Calculated band gaps for crystals that contain hafnium

For 10 crystals that contain hafnium, we calculated the band gaps with LDA in the unnamed code, and the results are gathered in the table below. The mean atomic mass is simply worked out from the formula, so it is not a result of the calculations. The band gaps given here come from LDA, which usually yields smaller values than measurement.

| crystal | band gap (eV) | mean atomic mass (u) |
|---|---|---|
| SrHfO3 (cubic perovskite) | 3.64 | 63 |
| SrHfO3 (P4mm) | 3.72 | 63 |
| HfCl4 (P2/c) | 3.66 | 64 |
| HfO2 (P4_2/nmc) | 4.48 | 70 |
| HfO2 (Pbca) | 4.23 | 70 |
| HfC (rock salt) | 0.00 | 95 |
| HfN (NiAs type) | 0.00 | 96 |
| HfSi (zinc blende) | 0.00 | 103 |
| Hf3N2 (R-3m) | 0.00 | 113 |
| HfGe (CsCl type) | 0.00 | 126 |

The 4 crystals that contain oxygen have a mean band gap of 4.02 eV, while the others have a mean of 0.61 eV. There is a general tendency for the band gap to be smaller in crystals whose mean atomic mass is higher. An exception appears with HfO2 (P4_2/nmc) and SrHfO3 (cubic perovskite). The band gap of HfO2 (P4_2/nmc) is larger (4.48 eV, against 3.64 eV for SrHfO3 (cubic perovskite)), even though HfO2 (P4_2/nmc) has the higher mean atomic mass (70 u, against 63 u).